The table below lists the minimum direct gap, electron affinity and ionisation energy of 11 films that contain chlorine, calculated with HSE06@PBE in GPAW. All calculations used structures that had previously been relaxed with r2SCAN.

| crystal | crystal structure | film | minimum direct gap (eV) | electron affinity (eV) | ionisation energy (eV) |
|---|---|---|---|---|---|
| SrCl2(100) | Pnnm | 9.9 Å | 6.4 | 2.107 | 8.5 |
| BaCl2(111) | fluorite | 8.4 Å | 6.7 | 1.469 | 8.1 |
| LaCl3(0001) | P6_3/m | 8.7 Å | 6.6 | 1.524 | 8.1 |
| PbCl2(010) | Pnma | 4.5 Å | 4.3 | 3.660 | 7.9 |
| Cs2SnCl6(111) | Fm-3m | 18.6 Å | 4.1 | 3.657 | 7.8 |
| KClO3(010) | P2_1/m | 16.8 Å | 7.0 | 0.863 | 7.8 |
| YClO(100) | P4/nmm | 9.7 Å | 6.0 | 1.330 | 7.1 |
| RbCl(001) | rock salt | 6.7 Å | 6.0 | 1.046 | 7.0 |
| Rb2TeCl6(111) | Fm-3m | 6.1 Å | 3.8 | 3.106 | 6.6 |
| Cs3BrCl2(11-20) | P-3m1 | 9.9 Å | 5.0 | 1.121 | 6.1 |
| NaAgCl2(001) | – | 11 Å, Na at the surface | 4.7 | 2.692 | 5.9 |

Among the entries, PbCl2(010) has the largest electron affinity, at 3.660 eV, and KClO3(010) has the smallest electron affinity, at 0.863 eV. As a rule, though not without exceptions, a larger electron affinity is accompanied by a smaller minimum direct gap. Against this tendency, SrCl2(100) has a larger electron affinity than Cs3BrCl2(11-20) (2.107 eV and 1.121 eV) but a larger minimum direct gap (6.4 eV and 5.0 eV). Another case of this kind concerns BaCl2(111) and RbCl(001). The electron affinity of BaCl2(111), at 1.469 eV, is larger than the 1.046 eV found for RbCl(001). Nevertheless, its minimum direct gap is larger, with 6.7 eV compared with 6.0 eV.